Formation energy, volume per atom and density of states near the Fermi level in a set of crystals that contain lanthanum

We calculated the formation energy, volume per atom and density of states near the Fermi level of 10 crystals that contain lanthanum with PBEsol, using GPAW, and the results are collected in the table. Unlike the other columns, the mean atomic mass needs no calculation beyond the chemical formula.

| crystal | structure | formation energy (eV/atom) | volume per atom (Å³) | DOS within 0.2 eV of the Fermi level (states/eV per atom) | mean atomic mass (u) |
|---|---|---|---|---|---|
| La2NbZnO6 | P4/mmm | −2.7370 | 12.6 | 0.378 | 53 |
| LaTi2BiO6 | Cm | −2.6879 | 12.1 | 0.217 | 54 |
| LaCo2B2 | I4/mmm | −0.5060 | 12.9 | 0.429 | 56 |
| LaInN2 | P4/mmm | −0.4740 | 15.7 | 0.342 | 70 |
| LaGa5Co | P4/mmm | −0.4675 | 18.1 | 0.344 | 78 |
| LaGa3Rh | I4mm | −0.7248 | 19.5 | 0.608 | 90 |
| SrLa | CsCl type | 0.2471 | 42.0 | 1.722 | 113 |
| SrLa | R-3m | 0.1699 | 41.1 | 1.705 | 113 |
| LaCeCd3Pb3 | P-4m2 | −0.3681 | 26.0 | 1.287 | 155 |
| LaYAu2Bi4 | P4mm | −0.6391 | 26.1 | 0.397 | 182 |

The largest volume per atom in the table belongs to SrLa (CsCl type), at 42.0 Å³, and the smallest to LaTi2BiO6, at 12.1 Å³. There is a tendency here: where the mean atomic mass is higher, the volume per atom is mostly larger as well. LaYAu2Bi4 does not fit this tendency: its mean atomic mass is higher than that of SrLa (CsCl type) (182 u against 113 u), yet its volume per atom is smaller (26.1 Å³ against 42.0 Å³).